The band gaps given here for 16 crystals that contain indium were obtained by calculation, with PBE0 as the method and VASP as the code. Structural relaxation was carried out earlier with PBE, and the relaxed structures served as input for these calculations. The mean atomic mass is taken from the chemical formula and does not depend on the calculations.

| crystal | band gap (eV) | mean atomic mass (u) |
|---|---|---|
| In6SbAs2P3 (P3m1) | 0.6 | 87.79 |
| In4SbAs3 (P-43m) | 0.8 | 100.73 |
| Al2GaIn2Sb5 (R3m) | 1.1 | 96.21 |
| ScInSe3 (P6_3/mmc) | 1.4 | 79.34 |
| AlIn3Sb2P2 (Cm) | 1.5 | 84.61 |
| GaInAsP (Pmm2) | 1.5 | 72.61 |
| In2S3 (R-3c) | 1.9 | 65.16 |
| AlIn4AsP4 (Cm) | 2.0 | 68.51 |
| Sc2GaInN4 (Cmmm) | 2.1 | 41.31 |
| Al3InSb2P2 (Cm) | 2.2 | 62.65 |
| AlGaIn2P4 (Cm) | 2.6 | 56.28 |
| YSc4Al4InN10 (P-1) | 2.9 | 31.58 |
| ScInN2 (R-3m) | 3.7 | 46.95 |
| Sc3InN4 (P-43m) | 4.0 | 38.21 |
| LuGaIn2O6 (R3) | 4.2 | 57.03 |
| LiInTl2Cl6 (P-3m1) | 5.6 | 74.32 |

Of the crystals in the table, LiInTl2Cl6 has the largest band gap, at 5.6 eV, and In6SbAs2P3 the smallest band gap, at 0.6 eV. As a broad tendency, the crystals with a higher mean atomic mass are the ones with a smaller band gap, though not in every case. The comparison between LiInTl2Cl6 and Sc2GaInN4 departs from this pattern, since LiInTl2Cl6 has the higher mean atomic mass, 74.32 u against 41.31 u, while its band gap is larger, 5.6 eV against 2.1 eV. The 5 crystals that contain antimony have a mean band gap of 1.2 eV, while the remaining crystals average 2.9 eV.